### Calculated work function and mean nearest-neighbour distance of films with (100) faces

The table that follows reports the work function and mean nearest-neighbour distance of 10 films with (100) faces, each calculated with PBE in CP2K 2026.2.

| crystal | crystal structure | film | work function (eV) | mean nearest-neighbour distance (Å) |
|---|---|---|---|---|
| Hf2Si3Ge(100) | C2 | 4.4 Å | 4.30 | 2.519 |
| Al4RuOs(100) | C2/m | 16.7 Å | 3.18 | 2.604 |
| Co3NiSi4(100) | P2_1 | 8.9 Å | 4.70 | 2.266 |
| LaIr2As2(100) | P4/nmm | 6.5 Å | 3.93 | 2.609 |
| PdPtSi(100) | I-4m2 | 10.1 Å | 5.03 | 2.449 |
| CoSbS(100) | Pmn2_1 | 5.5 Å | 4.70 | 2.239 |
| Al2WMoSi2(100) | – | 8 Å, Al at the surface | 3.44 | 2.605 |
| NiCuRu2(100) | – | 8 Å, Cu at the surface | 4.91 | 2.517 |
| PdSi(100) | – | 11 Å, Si at the surface | 4.77 | 2.439 |
| NbRuO4(100) | Cmmm | 9.7 Å | 4.91 | 1.965 |

The largest work function in the table belongs to PdPtSi(100) (5.03 eV), and the smallest belongs to Al4RuOs(100) (3.18 eV). There is a broad tendency for the work function to be smaller in crystals whose mean nearest-neighbour distance is larger. Compare PdPtSi(100) with CoSbS(100). The mean nearest-neighbour distance is larger for PdPtSi(100) (2.449 Å against 2.239 Å), but the work function of PdPtSi(100) is larger (5.03 eV against 4.70 eV). The comparison of NiCuRu2(100) with Co3NiSi4(100) departs from the tendency as well, since NiCuRu2(100) has the larger mean nearest-neighbour distance, 2.517 Å compared with 2.266 Å, while its work function is larger, at 4.91 eV against 4.70 eV. Al4RuOs(100) and LaIr2As2(100) have nearly the same mean nearest-neighbour distance (2.604 Å and 2.609 Å), but their work function differs clearly, at 3.18 eV and 3.93 eV.